For 9 crystals of space group R3m that contain selenium, the band gaps were calculated with LDA in CP2K 2026.2 and collected in the table below. The structures used here had first been relaxed with r2SCAN. The column of mean atomic mass was derived from the chemical formula alone and was not calculated. Since the band gaps were calculated with LDA, they are usually smaller than measured ones.

```json
[
  {"crystal": "Cs2CdSeSO6", "band gap (eV)": 2.870, "mean atomic mass (u)": 53.2},
  {"crystal": "Na3SbSeS3", "band gap (eV)": 1.575, "mean atomic mass (u)": 45.7},
  {"crystal": "Zn5Te2Se3", "band gap (eV)": 0.356, "mean atomic mass (u)": 81.9},
  {"crystal": "CdPbTeSe", "band gap (eV)": 0.000, "mean atomic mass (u)": 131.5},
  {"crystal": "Zn6CdTe4Se3", "band gap (eV)": 0.000, "mean atomic mass (u)": 89.4},
  {"crystal": "CdPbSeS", "band gap (eV)": 0.553, "mean atomic mass (u)": 107.7},
  {"crystal": "Cd5SeS4", "band gap (eV)": 0.437, "mean atomic mass (u)": 76.9},
  {"crystal": "Cd5Te2Se3", "band gap (eV)": 0.000, "mean atomic mass (u)": 105.4},
  {"crystal": "Hg5Te2Se3", "band gap (eV)": 0.000, "mean atomic mass (u)": 149.5}
]
```

Where the mean atomic mass was higher, the band gap was mostly smaller. CdPbSeS and Zn5Te2Se3 did not fit this. The mean atomic mass of CdPbSeS was higher (107.7 u against 81.9 u), but its band gap, 0.553 eV, was larger than the 0.356 eV of Zn5Te2Se3. Of the crystals in the table, 4 contain sulfur. Their mean band gap was 1.359 eV, against 0.071 eV for the others.